## Table of minimum optical phonon frequency, mean nearest-neighbour distance and maximum zone-centre phonon frequency without LO shift for crystals of three elements

The following table gives minimum optical phonon frequency, mean nearest-neighbour distance and maximum zone-centre phonon frequency without LO shift for 11 crystals of three elements. Each value is a calculated one. The method is PET-OMat-S, and the program is UPET 0.3.1.

```
crystal    structure  min. optical phonon at Γ (cm⁻¹)  mean nearest-neighbour distance (Å)  max. phonon at Γ, no LO shift (cm⁻¹)
TiVC2          P-6m2                            297.6                               2.0460                                 677.4
ZrTiC2          Pmmn                            186.1                               2.2231                                 645.6
Hf3NbSi8        C222                            115.2                               2.6042                                 373.1
TaMoN           P3m1                             81.1                               2.1510                                 476.1
CoWSi2        P4/mmm                             63.9                               2.5486                                 406.5
In2Cu9Sn       P-3m1                             63.5                               2.7207                                 203.3
Ta5MoN6        P-6m2                             62.6                               2.2262                                 608.5
SrPtSb         P-6m2                             42.1                               2.9196                                 175.7
SiGe4Sn5          Cm                             40.6                               2.5823                                 339.0
Ag2AuSb         P3m1                             28.2                               2.9364                                 145.1
Cu3Au3Sn2      P-6m2                             13.8                               2.7590                                 185.9
```

The lowest minimum optical phonon frequency belongs to Cu3Au3Sn2 (13.8 cm⁻¹). The highest belongs to TiVC2 (297.6 cm⁻¹). Crystals with a higher minimum optical phonon frequency mostly have a higher maximum zone-centre phonon frequency without LO shift as well. Hf3NbSi8 and Ta5MoN6 go against this trend. Hf3NbSi8 has the higher minimum optical phonon frequency of the two, 115.2 cm⁻¹ against 62.6 cm⁻¹. Yet its maximum zone-centre phonon frequency without LO shift is lower: 373.1 cm⁻¹ against 608.5 cm⁻¹. The minimum optical phonon frequency of In2Cu9Sn (63.5 cm⁻¹) is close to that of Ta5MoN6 (62.6 cm⁻¹). The maximum zone-centre phonon frequency without LO shift is not. It is 203.3 cm⁻¹ for In2Cu9Sn and 608.5 cm⁻¹ for Ta5MoN6.